The values of densities of states near the Fermi level shown here for 7 crystals of space group P3m1 come from LDA calculations carried out in SIESTA. Before these calculations, all structures had been relaxed using PBEsol. The mean atomic mass was worked out from the formula of each crystal, not from the calculations.

```
crystal	DOS within 0.2 eV of the Fermi level (states/eV per atom)	mean atomic mass (u)
VGaC2	0.28	36.17
ZrTi2CN2	0.37	37.83
AlB3Sb2N2	0.15	41.37
Ga3AsPN	0.09	54.85
ZrHfTiN3	0.33	59.93
HfTaNbN3	0.39	82.39
In3NiCu	0.23	93.34
```

The table shows no clear relationship between the density of states near the Fermi level and the mean atomic mass. The density of states near the Fermi level is highest for HfTaNbN3 and lowest for Ga3AsPN, at 0.39 states/eV per atom and 0.09 states/eV per atom respectively. These results say nothing about whether every crystal here can actually be made. Some are known only from calculations.